We calculated the band gap, effective hole mass and effective electron mass of 12 crystals that contain nitrogen with GLLB-SC, using GPAW. The results are listed below. All structures had been relaxed beforehand with LDA.

```
crystal           band gap (eV)  hole mass (mₑ)  electron mass (mₑ)
Zn4SiGe3N8 (P1)           3.822            0.59               0.244
ScN (P6_3/mmc)            1.790            0.45               0.450
GaN (wurtzite)            3.445            0.41               0.203
Ge2SiN4 (P2_1/m)          4.926            1.74               0.344
SnH5CI2BrN2 (Pm)          0.924            0.09               0.285
Ga3AlN4 (P3m1)            4.027            0.54               0.236
InAlN2 (Pmc2_1)           2.701            0.65               0.222
ZrSi5N8 (I-4)             5.763            2.41               0.473
HfSi5N8 (I-4)             5.886            2.21               0.482
ScAl5N6 (R3)              6.406            0.87               0.340
Si2N2O (Cmc2_1)           8.182            2.67               0.478
GaInN2 (Pmc2_1)           1.489            0.33               0.122
```

The band gap ranges from 0.924 eV for SnH5CI2BrN2 to 8.182 eV for Si2N2O. Compared pair by pair, the crystal whose effective hole mass is larger usually has the larger band gap too. InAlN2 and Ga3AlN4 run counter to this tendency. The effective hole mass of InAlN2 (0.65 mₑ) exceeds that of Ga3AlN4 (0.54 mₑ), whereas the band gap of InAlN2 (2.701 eV) is smaller than that of Ga3AlN4 (4.027 eV).